## Crystals of space group R32: band gap, volume per atom and effective electron mass

Here are calculated band gap, volume per atom and effective electron mass for 13 crystals of space group R32. The calculations were done with PBE in the unnamed plane-wave code. The mean atomic mass column comes from the chemical formula alone.

```
crystal,band gap (eV),volume per atom (Å³),electron mass (mₑ),mean atomic mass (u)
YTlO3,1.1,15.0,0.26,68.26
ScBiO3,2.2,14.3,2.49,60.39
YInO3,2.5,14.1,0.33,50.34
PbGeO3,1.0,13.5,0.58,65.57
SrGeO3,1.4,13.2,0.35,41.65
ScInO3,2.8,12.6,0.35,41.55
AlBiO3,1.3,12.5,0.59,56.79
YGaO3,3.0,12.4,0.36,41.33
YAlO3,4.1,11.6,0.48,32.78
LuAlO3,4.1,11.3,0.39,49.99
LaAl2BiO6,2.7,11.1,0.33,49.78
ScGaO3,3.7,11.0,0.43,32.54
ScGa3O6,2.8,10.5,0.28,35.01
```

Of all entries, YTlO3 has the largest volume per atom, at 15.0 Å³, and ScGa3O6 has the smallest, at 10.5 Å³. As a rule, the higher the mean atomic mass, the larger the volume per atom, although the trend is not strict.

One exception is LuAlO3: its mean atomic mass is higher than that of ScInO3 (49.99 u against 41.55 u), yet its volume per atom is smaller (11.3 Å³ against 12.6 Å³). LaAl2BiO6 and YGaO3 likewise do not fit. Of the two, LaAl2BiO6 has the higher mean atomic mass, 49.78 u as opposed to 41.33 u, yet I get a volume per atom of 11.1 Å³ for LaAl2BiO6, which is smaller than the 12.4 Å³ of YGaO3. YInO3 and LaAl2BiO6 have nearly the same mean atomic mass (50.34 u and 49.78 u), but clearly different volumes per atom (14.1 Å³ and 11.1 Å³). Averaged over the 3 crystals that contain gallium, the volume per atom is 11.3 Å³, against 12.9 Å³ for the rest. With PBE, the calculated band gaps usually come out smaller than the measured values.